Density of states near the Fermi level, elastic constant C11 and Young's modulus across crystals of space group Pm-3m

For 12 crystals of space group Pm-3m, I give the density of states near the Fermi level, elastic constant C11 and Young's modulus below. These are calculated values, obtained with PBEsol as implemented in SIESTA.

<table>
<tr><th>crystal</th><th>DOS within 0.2 eV of the Fermi level (states/eV per atom)</th><th>C11 (GPa)</th><th>Young's modulus (GPa)</th></tr>
<tr><td>La3InSi</td><td>1.02</td><td>100</td><td>57.4</td></tr>
<tr><td>La3InN</td><td>0.51</td><td>147</td><td>116.4</td></tr>
<tr><td>PdCu3N</td><td>0.09</td><td>330</td><td>197.7</td></tr>
<tr><td>La3InB</td><td>0.94</td><td>87</td><td>68.1</td></tr>
<tr><td>YRh3B</td><td>0.70</td><td>375</td><td>243.3</td></tr>
<tr><td>Mn3PdN</td><td>0.74</td><td>255</td><td>194.2</td></tr>
<tr><td>ScAg3C</td><td>0.83</td><td>217</td><td>113.5</td></tr>
<tr><td>Zr3WN4</td><td>0.46</td><td>592</td><td>377.6</td></tr>
<tr><td>La3AlC</td><td>0.80</td><td>109</td><td>90.6</td></tr>
<tr><td>Hf3MoC4</td><td>0.35</td><td>602</td><td>484.3</td></tr>
<tr><td>V4C3N</td><td>0.58</td><td>673</td><td>521.9</td></tr>
<tr><td>ScHg3C</td><td>0.51</td><td>133</td><td>50.6</td></tr>
</table>

The highest elastic constant C11 in the table belongs to V4C3N, at 673 GPa, and the lowest to La3InB, at 87 GPa. The elastic constant C11 and the Young's modulus tend to rise together in this table. ScHg3C and La3InB do not fit the tendency. With 133 GPa against 87 GPa, ScHg3C has the higher elastic constant C11, while its Young's modulus of 50.6 GPa is lower than the 68.1 GPa of La3InB. Averaged over the 4 crystals that contain lanthanum, the elastic constant C11 is 111 GPa, against 397 GPa for the rest.